This table covers 8 films that contain nitrogen. For each crystal it gives minimum direct gap and ionisation energy. The values come from PW91 calculations run in Quantum ESPRESSO. The calculations start from structures that had already been relaxed with PBE.

\begin{tabular}{lrrrr}
\hline
crystal & crystal structure & film & minimum direct gap (eV) & ionisation energy (eV) \\
\hline
LuN(001) & – & 10 Å, Lu at the surface & 0.4 & 3.3 \\
Sc2AlN3(10-10) & P-3m1 & 10.8 Å & 1.0 & 4.0 \\
Si3N4(0001) & P6\_3/m & 4.4 Å & 1.3 & 5.9 \\
Sc5AlN6(100) & C2/m & 14.2 Å & 0.2 & 3.2 \\
NbN(110) & I4\_1md & 5.1 Å & 0.3 & 3.0 \\
In2PN(11-20) & P3m1 & 7.8 Å & 0.7 & 5.3 \\
LuScN2(001) & – & 10 Å, Sc at the surface & 0.3 & 4.0 \\
MgSiN2(110) & I-42d & 6.5 Å & 2.6 & 5.3 \\
\hline
\end{tabular}

Of all crystals in the table, MgSiN2(110) has the largest minimum direct gap, with 2.6 eV. Sc5AlN6(100) has the smallest, with 0.2 eV. In this table, a higher ionisation energy tends to go with a larger minimum direct gap. The tendency has exceptions. Compare LuScN2(001) with LuN(001). The ionisation energy is 4.0 eV for LuScN2(001) and 3.3 eV for LuN(001), so it is higher for LuScN2(001). The minimum direct gap is 0.3 eV for LuScN2(001) and 0.4 eV for LuN(001), which is smaller for LuScN2(001).